The following table collects calculated band gaps for 12 crystals that contain oxygen. We obtain them with LDA in FLEUR MaX-R8.1. PBEsol provides the relaxed crystal structures that these calculations start from. We take the mean atomic mass from the chemical formula. No calculation is needed for it.

<table>
<tr><th>crystal</th><th>structure</th><th>mean atomic mass (u)</th><th>band gap (eV)</th></tr>
<tr><td>Co3O4</td><td>Fd-3m</td><td>34.4</td><td>0.000</td></tr>
<tr><td>MgCdO2</td><td>P-4m2</td><td>42.2</td><td>0.983</td></tr>
<tr><td>LaAlO3</td><td>cubic perovskite</td><td>42.8</td><td>3.438</td></tr>
<tr><td>RuO2</td><td>fluorite</td><td>44.4</td><td>0.588</td></tr>
<tr><td>Y2O3</td><td>P6/mmm</td><td>45.2</td><td>1.670</td></tr>
<tr><td>SrNbO3</td><td>cubic perovskite</td><td>45.7</td><td>0.000</td></tr>
<tr><td>TiNbSn2O6</td><td>P4/mmm</td><td>47.4</td><td>0.000</td></tr>
<tr><td>BaTi2PbO6</td><td>Amm2</td><td>53.6</td><td>2.217</td></tr>
<tr><td>Eu2ZrTiO6</td><td>P4/mmm</td><td>53.9</td><td>0.000</td></tr>
<tr><td>Ba2TaAlO6</td><td>P4/mmm</td><td>57.9</td><td>0.855</td></tr>
<tr><td>LaNdCuO4</td><td>I4mm</td><td>58.7</td><td>0.000</td></tr>
<tr><td>HfSnO4</td><td>P-4m2</td><td>60.2</td><td>1.825</td></tr>
</table>

Across the table, the band gap and the mean atomic mass vary without any evident connection.